The maximum shift of a host atom and outward shift of the neighbours of point defects in crystals that contain oxygen

The table covers 11 point defects in crystals that contain oxygen. Its columns give the maximum shift of a host atom and outward shift of the neighbours, as calculated with r2SCAN+D3(BJ) in VASP 6.6.1.

| crystal | crystal structure | defect | max. shift of a host atom (Å) | mean outward shift of neighbours (Å) |
|---|---|---|---|---|
| Mg2H2O3 | P-3m1 | H vacancy, cell of 27 atoms | 0.297 | 0.083 |
| AgNO2 | Imm2 | Ag vacancy, cell of 31 atoms | 0.240 | 0.054 |
| BiBrO | P4/nmm | Br vacancy, cell of 23 atoms | 0.052 | −0.009 |
| HgO | P3_121 | Hg vacancy, cell of 23 atoms | 0.798 | 0.539 |
| BiC2O3 | C2/m | O vacancy (1-fold site), cell of 35 atoms | 0.586 | −0.269 |
| BaP2H4O4 | Ccce | O vacancy, cell of 43 atoms | 0.228 | −0.215 |
| Bi2SeO5 | Aem2 | Se vacancy, cell of 31 atoms | 1.169 | 0.517 |
| BiClO | P4/nmm | Cl vacancy, cell of 23 atoms | 0.075 | −0.014 |
| SbOF | Pnma | O vacancy, cell of 23 atoms | 0.332 | −0.067 |
| Hg2SO4 | P2/c | Hg vacancy, cell of 27 atoms | 0.594 | −0.064 |
| CdSn5O6 | Pmm2 | O vacancy (site 4 of 4), cell of 23 atoms | 0.546 | −0.119 |

The Hg vacancy in HgO has the largest outward shift of the neighbours in the table (0.539 Å). The smallest belongs to the O vacancy in BiC2O3 (−0.269 Å). In this table, the maximum shift of a host atom and the outward shift of the neighbours show no clear relation.